# Computed lattice parameter a and band gap for crystals of space group Im-3m that contain oxygen

Calculations with PBEsol in the unnamed plane-wave code give the lattice parameter a and band gap of 10 crystals of space group Im-3m that contain oxygen, collected in the table.

```
crystal,a (Å),band gap (eV)
Li3W4O12,7.681,0.00
Ba4Zr3TiO12,8.257,2.64
LaY3Al4O12,7.400,2.96
LaLu3Al4O12,7.367,3.13
K3W4O12,7.772,0.00
Ba4ZrHf3O12,8.327,3.46
La3YAl4O12,7.496,3.27
Ba4ZrTi3O12,8.046,2.04
La3LuAl4O12,7.485,3.34
Na3W4O12,7.708,0.00
```

Ba4ZrHf3O12 has the largest lattice parameter a in the table at 8.327 Å, while LaLu3Al4O12 has the smallest at 7.367 Å. The data give no clear link between the lattice parameter a and the band gap. The 3 crystals that contain zirconium have a mean lattice parameter a of 8.210 Å, the others one of 7.558 Å.